Computed outward shift of the neighbours and maximum shift of a host atom of point defects in crystals that contain germanium

This table collects calculated values of outward shift of the neighbours and maximum shift of a host atom for 10 point defects in crystals that contain germanium. The calculations used GFN1-xTB as implemented in tblite.

```json
[
  {"crystal": "SiGe4Sn3", "crystal structure": "P3m1", "defect": "Ge vacancy (site 3 of 4), cell of 31 atoms", "mean outward shift of neighbours (Å)": -0.55, "max. shift of a host atom (Å)": 2.4},
  {"crystal": "Si5Ge3Sn2", "crystal structure": "Cm", "defect": "Si vacancy (site 1 of 5), cell of 29 atoms", "mean outward shift of neighbours (Å)": -0.46, "max. shift of a host atom (Å)": 1.8},
  {"crystal": "Si8Ge3Sn", "crystal structure": "P3m1", "defect": "Ge vacancy (site 1 of 3), cell of 35 atoms", "mean outward shift of neighbours (Å)": -0.54, "max. shift of a host atom (Å)": 1.0},
  {"crystal": "SiGe6Sn5", "crystal structure": "P31m", "defect": "Ge vacancy (site 1 of 3), cell of 35 atoms", "mean outward shift of neighbours (Å)": -0.36, "max. shift of a host atom (Å)": 0.6},
  {"crystal": "Si2Ge3Sn", "crystal structure": "I-4m2", "defect": "Si vacancy, cell of 29 atoms", "mean outward shift of neighbours (Å)": -0.20, "max. shift of a host atom (Å)": 0.3},
  {"crystal": "Ge", "crystal structure": "P6_3/mmc", "defect": "Ge vacancy (site 1 of 2), −3% biaxial strain in the (0001) plane, cell of 31 atoms", "mean outward shift of neighbours (Å)": -0.23, "max. shift of a host atom (Å)": 0.3},
  {"crystal": "Ge7Sn", "crystal structure": "P3m1", "defect": "Sn-on-Ge antisite (site 3 of 7), cell of 32 atoms", "mean outward shift of neighbours (Å)": 0.13, "max. shift of a host atom (Å)": 0.2},
  {"crystal": "Si2GeSn", "crystal structure": "R3m", "defect": "Sn-on-Ge antisite, cell of 52 atoms", "mean outward shift of neighbours (Å)": 0.16, "max. shift of a host atom (Å)": 0.2},
  {"crystal": "SiGe4Sn", "crystal structure": "Cm", "defect": "Sn-on-Ge antisite (site 8 of 8), cell of 36 atoms", "mean outward shift of neighbours (Å)": 0.14, "max. shift of a host atom (Å)": 0.2},
  {"crystal": "Si3Ge4Sn", "crystal structure": "P-43m", "defect": "Si-on-Ge antisite, cell of 32 atoms", "mean outward shift of neighbours (Å)": -0.04, "max. shift of a host atom (Å)": 0.0}
]
```

The maximum shift of a host atom ranges from 0.0 Å for the Si-on-Ge antisite in Si3Ge4Sn to 2.4 Å for the Ge vacancy in SiGe4Sn3. The outward shift of the neighbours and the maximum shift of a host atom broadly run in opposite directions. The Sn-on-Ge antisite in Si2GeSn and the Si-on-Ge antisite in Si3Ge4Sn form an exception. The outward shift of the neighbours of the Sn-on-Ge antisite in Si2GeSn (0.16 Å) is larger than that of the Si-on-Ge antisite in Si3Ge4Sn (−0.04 Å). Even so, the maximum shift of a host atom of the Sn-on-Ge antisite in Si2GeSn (0.2 Å) is larger than that of the Si-on-Ge antisite in Si3Ge4Sn (0.0 Å). The Ge vacancy in SiGe4Sn3 and the Ge vacancy in Si8Ge3Sn match closely in outward shift of the neighbours, at −0.55 Å and −0.54 Å respectively. Their maximum shifts of a host atom, 2.4 Å and 1.0 Å, do not.